**Distance to the site's neighbours and change in volume per atom for a set of point defects in crystals that contain germanium**

Calculations with MACE-MPA-0, carried out in MACE, give the distance to the site's neighbours and change in volume per atom of the 11 point defects in crystals that contain germanium listed below.

```
crystal     crystal structure                                            defect  mean distance to neighbours (Å)  change in volume (%)
Y2MgGe2                P4/mbm                        La-doped, cell of 30 atoms                           3.4271                  1.30
GeSn                     P3m1                                          6.25% Bi                           2.7988                  1.02
SiGeSn                     Cm                        In-doped, cell of 24 atoms                           2.6432                  0.39
GeTe                      R3m                        Cd-doped, cell of 32 atoms                           3.1045                  0.29
Si5Ge3Sn6                  Cm                                          16.7% Sb                           2.7853                  0.18
SiGe5                    P3m1                                           2.5% Ga                           2.4583                 -0.02
Si4Ge3Sn                 Pmm2  6.25% P, +4.5% biaxial strain in the (010) plane                           2.4960                 -0.37
Si5Ge2Sn3                 R3m                                             20% P                           2.4431                 -0.46
Si5Ge3SnC3               P3m1                         P-doped, cell of 36 atoms                           2.2958                 -0.96
HfGe2Sn                   R3m                                            25% As                           2.6767                 -0.97
SiGe                     R-3m                         C-doped, cell of 28 atoms                           2.0590                 -4.06
```

On the whole, a larger distance to the site's neighbours goes with a larger change in volume per atom in this table. For HfGe2Sn with 25% As and SiGe5 with 2.5% Ga the tendency does not hold. With 2.6767 Å, the distance to the site's neighbours of HfGe2Sn with 25% As is larger than the 2.4583 Å of SiGe5 with 2.5% Ga, yet its change in volume per atom, -0.97 %, is smaller than -0.02 %.

In the comparison of Si5Ge3Sn6 with 16.7% Sb with In-doped SiGeSn, the tendency is broken once more. Here Si5Ge3Sn6 with 16.7% Sb has the larger distance to the site's neighbours of the two, at 2.7853 Å against 2.6432 Å, whereas its change in volume per atom of 0.18 % is smaller than the 0.39 % of In-doped SiGeSn. With 1.30 %, La-doped Y2MgGe2 shows the largest change in volume per atom of the set, whereas C-doped SiGe, at -4.06 %, shows the smallest change in volume per atom.